### Crystals of the CsCl type: mean nearest-neighbour distance and maximum zone-centre phonon frequency without LO shift

The table lists the mean nearest-neighbour distance and maximum zone-centre phonon frequency without LO shift of 8 crystals of the CsCl type, calculated with PET-OMAD-S in UPET 0.3.1.

\begin{tabular}{lrr}
\hline
crystal & mean nearest-neighbour distance (Å) & max. phonon at Γ, no LO shift (cm⁻¹) \\
\hline
BePd & 2.423 & 380.84 \\
CuIr & 2.543 & 244.81 \\
WSi & 2.626 & 300.98 \\
HfRu & 2.777 & 159.45 \\
NbPt & 2.781 & 59.82 \\
IrPb & 2.903 & 104.25 \\
YCu & 2.965 & 144.94 \\
RbBr & 3.528 & 73.38 \\
\hline
\end{tabular}

The maximum zone-centre phonon frequency without LO shift and the mean nearest-neighbour distance mostly move in opposite directions across the table. The trend fails for YCu against NbPt: YCu leads in maximum zone-centre phonon frequency without LO shift (144.94 cm⁻¹ against 59.82 cm⁻¹), but its mean nearest-neighbour distance is larger (2.965 Å against 2.781 Å). At 3.528 Å, the mean nearest-neighbour distance of RbBr is the largest in the set. BePd has the smallest, 2.423 Å.